We take 12 crystals of space group P4/mmm and compare their formation energy and volume per atom, calculated with PBE using CP2K. The formula alone gives the mean atomic mass. It does not depend on the calculations.

```
crystal     formation energy (eV/atom)  volume per atom (Å³)  mean atomic mass (u)
HfAlNi6                          -0.48                12.110                  69.7
SrTi2SnO6                        -2.66                12.350                  39.8
ReMoO6                           -1.79                13.664                  47.3
LuPb2AsO6                        -1.46                14.012                  76.0
TaWSi2                            0.27                16.345                 105.2
LuGa5Co                          -0.42                17.026                  83.2
Zr2NiAg                          -0.17                18.354                  87.3
GaAs                              0.18                20.338                  72.3
Cd7Ge                             0.06                22.823                 107.4
BaCaCu2Se4                       -0.96                26.164                  77.5
TlBiTeSe                         -0.26                31.771                 155.0
Cs2LiInI6                        -1.20                45.400                 114.9
```

The largest volume per atom belongs to Cs2LiInI6, at 45.400 Å³, and the smallest volume per atom to HfAlNi6, at 12.110 Å³. On the whole, the crystals with a larger volume per atom are also the ones with a higher mean atomic mass. Take GaAs and TaWSi2: the volume per atom is larger for GaAs (20.338 Å³ against 16.345 Å³), but the mean atomic mass is lower (72.3 u against 105.2 u). BaCaCu2Se4 and Zr2NiAg likewise go against the tendency. Although BaCaCu2Se4 has a larger volume per atom than Zr2NiAg (26.164 Å³ and 18.354 Å³), the mean atomic mass of BaCaCu2Se4 is lower (77.5 u and 87.3 u). The mean volume per atom is 13.342 Å³ for the 3 crystals that contain oxygen and 23.370 Å³ for all the others.